## Table of effective hole mass, effective electron mass and minimum direct gap for crystals that contain indium

The effective hole mass, effective electron mass and minimum direct gap shown for these 9 crystals that contain indium come from WC calculations run in GPAW 26.7.0. All structures come from an earlier relaxation with PBE. Unlike the other columns, the mean atomic mass follows directly from the formula.

| crystal | hole mass (mₑ) | mean atomic mass (u) | electron mass (mₑ) | minimum direct gap (eV) |
|---|---|---|---|---|
| Sc3InO6 (Cm) | 2.9 | 34.6 | 0.53 | 3.4 |
| Al2Ga3InN6 (Cm) | 0.6 | 38.5 | 0.18 | 1.7 |
| Al2GaInS6 (R3) | 0.6 | 43.1 | 0.13 | 1.5 |
| AlGa3In2N6 (Cm) | 0.3 | 45.8 | 0.12 | 1.0 |
| Ga4InP5 (Imm2) | 0.2 | 54.9 | 0.08 | 1.1 |
| NbInC2 (P6_3mc) | 0.7 | 57.9 | 0.49 | 0.9 |
| Ga3In2P5 (Imm2) | 0.2 | 59.4 | 0.07 | 0.8 |
| Ga2InAsP2 (I-4m2) | 0.1 | 65.2 | 0.04 | 0.5 |
| Al2InSbAs2 (Cm) | 0.1 | 73.4 | 0.05 | 0.5 |

As a rule, the mean atomic mass is lower where the minimum direct gap is larger, with some exceptions. Compared with AlGa3In2N6, Ga4InP5 has the larger minimum direct gap (1.1 eV against 1.0 eV) and still the higher mean atomic mass (54.9 u against 45.8 u).